# Table of mean nearest-neighbour distance, density of states near the Fermi level and density for crystals that contain copper

We calculated the mean nearest-neighbour distance, density of states near the Fermi level and density of 14 crystals that contain copper with PBEsol. The runs were done in SIESTA. The table shows the results.

\begin{tabular}{lrrr}
\hline
crystal & mean nearest-neighbour distance (Å) & DOS within 0.2 eV of the Fermi level (states/eV per atom) & density (g/cm³) \\
\hline
Al2CoCu (Cmme) & 2.4859 & 0.11 & 6.0 \\
CuSnPF (P4/mmm) & 2.2595 & 0.13 & 5.6 \\
LaCuPS (P4/nmm) & 2.6410 & 0.21 & 5.9 \\
Cu3Ag3Sn2 (P-6m2) & 2.7764 & 0.27 & 9.6 \\
CuAg3 (I4/mmm) & 2.8014 & 0.27 & 10.3 \\
TiInCu2 (Heusler) & 2.6751 & 0.48 & 8.2 \\
ZnCuPb2O6 (R3) & 2.0601 & 0.54 & 8.7 \\
NiCu2 (Immm) & 2.4775 & 0.59 & 9.4 \\
CuMo (P4/nmm) & 2.5519 & 0.60 & 9.7 \\
ScCu2PS2 (I4/mmm) & 2.4048 & 0.74 & 4.1 \\
Ta2Cu3 (I4/mmm) & 2.6285 & 0.78 & 13.2 \\
Co3Cu3Pt2 (P4mm) & 2.5186 & 0.87 & 13.0 \\
CuPt (P4/mmm) & 2.6194 & 0.99 & 16.3 \\
CuPt8 (I4/mmm) & 2.7058 & 1.29 & 20.4 \\
\hline
\end{tabular}

The density is highest for CuPt8 (20.4 g/cm³) and lowest for ScCu2PS2 (4.1 g/cm³). The density of states near the Fermi level and the density tend to rise together. A higher density of states near the Fermi level mostly goes with a higher density. Compare ScCu2PS2 and Cu3Ag3Sn2. ScCu2PS2 has a higher density of states near the Fermi level, 0.74 states/eV per atom against 0.27 states/eV per atom. Yet its density is lower, 4.1 g/cm³ against 9.6 g/cm³. Mean density of the 3 crystals that contain platinum: 16.6 g/cm³. Mean density of the others: 8.2 g/cm³.